For 8 crystals of space group Imm2, mean nearest-neighbour distance and density were computed at the PBE level with VASP 6.6.1, as listed below. Unlike the other columns, mean atomic mass follows directly from the formula.

```
crystal,mean atomic mass (u),mean nearest-neighbour distance (Å),density (g/cm³)
GeSn3Pb2,140.5,2.852,6.3
Sr2IrS2O2,66.2,2.295,5.9
AlIn6BP6N2,58.8,2.179,4.7
Mg2ZnIn,57.2,2.924,4.4
YGaInN3,52.6,2.231,6.9
Zn2SnO3,49.6,2.059,5.7
LaLuAl2O6,46.4,1.989,7.2
HfTi3O8,37.5,1.972,5.6
```

The mean atomic mass and the mean nearest-neighbour distance tend to increase together across the table. Sr2IrS2O2 and Mg2ZnIn go against this: Sr2IrS2O2 has the higher mean atomic mass (66.2 u against 57.2 u), yet its mean nearest-neighbour distance is smaller, 2.295 Å against 2.924 Å.